For 9 films with (100) faces, the table gives the band gap, ionisation energy and electron affinity that GPAW 26.7.0 yields at the HSE06@PBE level. We take the crystal structures as relaxed with r2SCAN and do not relax them again.

| crystal | crystal structure | film | band gap (eV) | ionisation energy (eV) | electron affinity (eV) |
|---|---|---|---|---|---|
| Si3Sn(100) | C2/m | 6.6 Å, H-capped | 1.8 | 5.07 | 3.284 |
| Cd2TeSe(100) | Pmn2_1 | 6.7 Å | 2.2 | 5.93 | 3.761 |
| CdHgS2(100) | Pmn2_1 | 8.5 Å | 2.2 | 6.54 | 4.341 |
| RbKS3(100) | Cmc2_1 | 14.7 Å | 2.4 | 5.28 | 2.869 |
| GaAlN2(100) | Pca2_1 | 8.2 Å | 3.3 | 6.50 | 3.156 |
| BaH2(100) | Pnma | 6.6 Å | 3.6 | 5.40 | 1.754 |
| Ga2O3(100) | C2/m | 6.0 Å | 3.9 | 8.34 | 4.419 |
| NaNO2(100) | Imm2 | 7.1 Å | 4.4 | 6.85 | 2.448 |
| NaBF4(100) | Cmcm | 10.2 Å | 10.2 | 11.27 | 1.116 |

At 10.2 eV, the band gap of NaBF4(100) exceeds that of every other crystal here, and at 1.8 eV, the band gap of Si3Sn(100) falls below all the rest. Crystals with a higher ionisation energy mostly have a larger band gap as well. One exception involves CdHgS2(100) and BaH2(100). The ionisation energy of CdHgS2(100) is higher (6.54 eV against 5.40 eV), but its band gap is smaller (2.2 eV against 3.6 eV).